**Point defects in crystals that contain fluorine: gap between filled and empty levels and maximum atomic spin moment**

Listed below are 6 point defects in crystals that contain fluorine together with their gap between filled and empty levels and maximum atomic spin moment. These values were obtained from calculations with LDA performed in GPAW. Structural relaxation had been carried out separately, with PBEsol, prior to these calculations.

| crystal | crystal structure | defect | gap between filled and empty levels (eV) | max. spin moment of an atom (μB) |
|---|---|---|---|---|
| MgF2 | P4_2/mnm | Se-doped, −1% biaxial strain in the (001) plane, cell of 24 atoms | 0.21 | 0.4 |
| NaF | rock salt | H interstitial, cell of 33 atoms | 1.75 | 0.2 |
| KLuF4 | R-3m | K-on-Lu antisite, cell of 24 atoms | 0.00 | 0.2 |
| CaHF | half-Heusler | Y-doped, cell of 24 atoms | 0.00 | 0.2 |
| InF3 | R-3c | Mg-doped, −1.5% biaxial strain in the (0001) plane, cell of 32 atoms | 0.00 | 0.1 |
| LiF | rock salt | F vacancy, cell of 53 atoms | 1.02 | 0.0 |

Within this set of crystals, the gap between filled and empty levels and the maximum atomic spin moment showed no clear connection.